The minimum direct gaps of the 16 crystals of two elements in the following table are calculated values, obtained with PBE0 as implemented in PySCF. The calculations start from structures that had already been relaxed with PBEsol. The mean atomic mass listed in the table is not a result of the calculations but follows directly from the chemical formula.

\begin{tabular}{lrr}
\hline
crystal & minimum direct gap (eV) & mean atomic mass (u) \\
\hline
SiC3 (P3m1) & 5.541 & 16 \\
SiC (P6\_3mc) & 5.221 & 20 \\
BP (wurtzite) & 4.389 & 21 \\
Li3As (Fm-3m) & 3.928 & 24 \\
Li2Se (antifluorite) & 5.148 & 31 \\
Li3Sb (Fm-3m) & 3.735 & 36 \\
PdP2 (C2/c) & 1.910 & 56 \\
Rb2O (antifluorite) & 4.393 & 62 \\
SnC (P6\_3mc) & 3.430 & 65 \\
ZnSe (wurtzite) & 2.991 & 72 \\
SiSn (Cm) & 1.139 & 73 \\
InS (Pnnm) & 2.956 & 73 \\
OsP2 (Pnnm) & 2.566 & 84 \\
BaTe2 (I4/mcm) & 2.494 & 131 \\
TlBr (CsCl type) & 2.931 & 142 \\
TlI (CsCl type) & 2.980 & 166 \\
\hline
\end{tabular}

There is a general tendency for the minimum direct gap to be smaller in crystals whose mean atomic mass is higher. This is not without exceptions. TlI, whose mean atomic mass of 166 u is higher than that of PdP2 (56 u), has a minimum direct gap of 2.980 eV, which is larger than the 1.910 eV of PdP2. TlBr and SiSn likewise depart from the tendency, since TlBr has the higher mean atomic mass (142 u versus 73 u) while its minimum direct gap of 2.931 eV is larger than the 1.139 eV found for SiSn.